**Crystals that contain iodine, calculated mean nearest-neighbour distance, formation energy and density**

Calculated values (rev-vdW-DF2, VASP) of the mean nearest-neighbour distance, formation energy and density are tabulated for 7 crystals that contain iodine. The column of mean atomic mass was obtained from the formula alone.

| crystal | structure | mean nearest-neighbour distance (Å) | mean atomic mass (u) | formation energy (eV/atom) | density (g/cm³) |
|---|---|---|---|---|---|
| As4IN | P3m1 | 2.506 | 73 | 0.2715 | 5.70 |
| Cd2Si2Sb3I3 | Cm | 2.818 | 103 | -0.1432 | 5.78 |
| FeI2 | P-3m1 | 2.803 | 103 | -0.3633 | 5.64 |
| SrSnI2Br2 | R3m | 3.107 | 103 | -1.5530 | 4.39 |
| NbMnI6 | P-31m | 2.804 | 114 | -0.7568 | 5.39 |
| Pb3As4P2I4 | P3m1 | 2.558 | 115 | 0.1011 | 5.36 |
| CdPb2I6 | P3m1 | 3.173 | 143 | -0.9051 | 5.94 |

Crystals with a higher formation energy mostly have a smaller mean nearest-neighbour distance. An exception is Cd2Si2Sb3I3: its formation energy is higher than that of FeI2 (-0.1432 eV/atom against -0.3633 eV/atom), yet its mean nearest-neighbour distance is larger (2.818 Å against 2.803 Å). The largest mean nearest-neighbour distance in the table is found for CdPb2I6 (3.173 Å), the smallest for As4IN (2.506 Å).

These results do not establish that every crystal listed can be made. Some have been described only on paper.